Crystals of space group Pmm2: band gaps

In this exercise we work with 6 crystals of space group Pmm2, whose band gaps were computed at the PBE level in GPAW. Before these calculations, all structures were relaxed with a different method, PBEsol. Unlike the other columns, the mean atomic mass comes from the chemical formula, not from the calculations.

```
crystal     band gap (eV)  mean atomic mass (u)
AlGaB2Sb4           0.000                    76
FeCo2Ni4Au          0.000                    76
Ca2HfSnO6           3.344                    47
MgCdSeS             1.679                    62
Al5BAs6             0.889                    50
Zr2GeSnO8           0.974                    42
```

As a rule, though not without exceptions, a larger band gap goes with a lower mean atomic mass in this table. Compare Ca2HfSnO6 with Zr2GeSnO8. With 3.344 eV against 0.974 eV, Ca2HfSnO6 has the larger band gap, and still its mean atomic mass is higher: 47 u against 42 u.

Compared with measurement, band gaps from PBE are usually too small.